Here you will find 7 films with (100) faces together with their surface energy and mean nearest-neighbour distance. Every value comes from a MACE-MPA-0 calculation run in MACE 0.3.16.

```
crystal        crystal structure    film  surface energy (J/m²)  mean nearest-neighbour distance (Å)
TaW(100)                    Cmmm   9.7 Å                    3.3                                2.738
TiO2(100)                 rutile  11.6 Å                    0.6                                1.889
ZnAlNO(100)               Pca2_1   5.5 Å                    1.3                                1.805
Pt3W(100)                 I4/mmm   5.9 Å                    2.2                                2.726
TeO2(100)             P2_12_12_1   8.6 Å                    0.4                                1.898
AlGa2Bi3(100)              I-4m2   4.5 Å                    0.3                                2.758
LaSbTe(100)               P4/nmm   8.8 Å                    0.6                                3.078
```

Of all entries, ZnAlNO(100) has the smallest mean nearest-neighbour distance and LaSbTe(100) the largest, at 1.805 Å and 3.078 Å respectively. For these crystals, mean nearest-neighbour distance and surface energy vary largely independently of each other. With a mean nearest-neighbour distance of 2.726 Å for Pt3W(100) and 2.758 Å for AlGa2Bi3(100), the two are almost equal in mean nearest-neighbour distance. Their surface energy values, 2.2 J/m² and 0.3 J/m², are not.